### Crystals that contain niobium: computed volume per atom, Poisson's ratio and Young's modulus

For 10 crystals that contain niobium, volume per atom, Poisson's ratio and Young's modulus were calculated with PBEsol in Quantum ESPRESSO 7.5. The table sums up what came out.

```
crystal               volume per atom (Å³)  Poisson's ratio  Young's modulus (GPa)
NbRuP (half-Heusler)                 16.14             0.35                  199.4
NbVIr6 (Fm-3m)                       14.15             0.23                  566.7
TiTaNbC3 (I4mm)                      10.65             0.21                  535.6
LiNbO3 (P6_3)                         9.87             0.24                  224.0
Nb4Fe4SbAs3 (P-43m)                  15.47             0.29                  252.9
BaSrNbAlO6 (F-43m)                   12.17             0.25                  270.0
HfNb3CN3 (Pm-3m)                     10.83             0.27                  435.2
Ba2ScNbO6 (Fm-3m)                    13.78             0.24                  245.7
Nb3In (Fm-3m)                        18.24             0.47                   28.8
NbCo2Rh (P4/mmm)                     12.47             0.26                  382.3
```

For Poisson's ratio, the range runs from 0.21 for TiTaNbC3 up to 0.47 for Nb3In. In most cases a higher Poisson's ratio goes along with a larger volume per atom. Compare HfNb3CN3 with NbVIr6: HfNb3CN3 has the higher Poisson's ratio, 0.27 against 0.23, and still its volume per atom is smaller, 10.83 Å³ against 14.15 Å³. These results say nothing about whether each crystal can be made. A few of them exist only on paper.